The band gaps of 6 crystals that contain antimony were obtained from PBEsol calculations run in GPAW, and the results are tabulated here. All crystals were taken in structures that had already been relaxed with PBE. The mean atomic mass was taken from the formula and was not calculated. Measured band gaps are usually larger than those calculated with PBEsol.

| crystal | band gap (eV) | mean atomic mass (u) |
|---|---|---|
| Al2Ga2SbAs3 (Cm) | 0.495 | 67 |
| Al3SbAs2 (Imm2) | 1.026 | 59 |
| TaNbSb2O10 (P1) | 2.073 | 48 |
| NbWSb2 (P-6m2) | 0.000 | 130 |
| Ga8Sb3As2P3 (Pm) | 0.000 | 73 |
| GeBiSbTe4 (C2/m) | 0.000 | 131 |

In most cases, a larger band gap went with a lower mean atomic mass.